Listed below are the elastic constant C11, elastic constant C33, Young's modulus and Poisson's ratio of 11 crystals of space group P-3m1, each of them calculated at the PET-OMAD-S level with UPET 0.3.1.

| crystal | C11 (GPa) | C33 (GPa) | Young's modulus (GPa) | Poisson's ratio |
|---|---|---|---|---|
| HfW2N3 | 506 | 453.30 | 329.19 | 0.3453 |
| CuAuSb2 | 121 | 148.93 | 65.84 | 0.3797 |
| Al2InPt | 117 | 187.14 | 74.38 | 0.3417 |
| LaIn2N3 | 298 | 395.87 | 237.11 | 0.2329 |
| Zr3Hf3Al6C10 | 391 | 351.67 | 353.68 | 0.1984 |
| Ta4W5 | 339 | 339.67 | 208.81 | 0.3534 |
| CuAuSn2 | 111 | 151.54 | 76.26 | 0.3505 |
| InCu2Au | 130 | 174.65 | 67.59 | 0.4007 |
| Al2CuRu3 | 364 | 398.98 | 234.74 | 0.3136 |
| BaPb2As2 | 55 | 35.94 | 27.52 | 0.3642 |
| Mg3P2 | 113 | 96.10 | 72.90 | 0.3038 |

On the whole, crystals with a higher Young's modulus tend to have a lower Poisson's ratio, although the tendency is not without exceptions. An exception can be seen in HfW2N3 compared with Mg3P2, since HfW2N3 has a higher Young's modulus (329.19 GPa as opposed to 72.90 GPa) but a higher Poisson's ratio (0.3453 as opposed to 0.3038). Within this set, InCu2Au has the highest Poisson's ratio, at 0.4007, whereas Zr3Hf3Al6C10 has the lowest Poisson's ratio, at 0.1984.